**Calculated maximum zone-centre phonon frequency without LO shift and longitudinal speed of sound of crystals of space group Cmm2**

Using UPET 0.3.1 at the PET-OMat-S level, we obtained the maximum zone-centre phonon frequency without LO shift and longitudinal speed of sound of 8 crystals of space group Cmm2, as listed below.

```json
[
  {"crystal": "IrRuW2O8", "max. phonon at Γ, no LO shift (cm⁻¹)": 805.8, "longitudinal speed of sound (km/s)": 6.2},
  {"crystal": "NbVIr2O8", "max. phonon at Γ, no LO shift (cm⁻¹)": 770.5, "longitudinal speed of sound (km/s)": 6.5},
  {"crystal": "Hf2TiNbO8", "max. phonon at Γ, no LO shift (cm⁻¹)": 723.7, "longitudinal speed of sound (km/s)": 6.9},
  {"crystal": "Cr5W3", "max. phonon at Γ, no LO shift (cm⁻¹)": 301.9, "longitudinal speed of sound (km/s)": 5.7},
  {"crystal": "Ni5Ir3", "max. phonon at Γ, no LO shift (cm⁻¹)": 255.2, "longitudinal speed of sound (km/s)": 5.1},
  {"crystal": "W3Mo5", "max. phonon at Γ, no LO shift (cm⁻¹)": 246.8, "longitudinal speed of sound (km/s)": 5.6},
  {"crystal": "Ni3Pd5", "max. phonon at Γ, no LO shift (cm⁻¹)": 243.3, "longitudinal speed of sound (km/s)": 4.8},
  {"crystal": "TaAgW2", "max. phonon at Γ, no LO shift (cm⁻¹)": 189.0, "longitudinal speed of sound (km/s)": 3.8}
]
```

- The longitudinal speed of sound ranges from 3.8 km/s for TaAgW2 to 6.9 km/s for Hf2TiNbO8.
- With few exceptions, the longitudinal speed of sound is higher where the maximum zone-centre phonon frequency without LO shift is higher.
- One departure from this trend involves IrRuW2O8 and Hf2TiNbO8: although the maximum zone-centre phonon frequency without LO shift of IrRuW2O8 is higher (805.8 cm⁻¹ versus 723.7 cm⁻¹), its longitudinal speed of sound, 6.2 km/s, is lower than that of Hf2TiNbO8, 6.9 km/s.
- For the 3 entries that contain oxygen, the mean longitudinal speed of sound is 6.5 km/s, against 5.0 km/s for the others.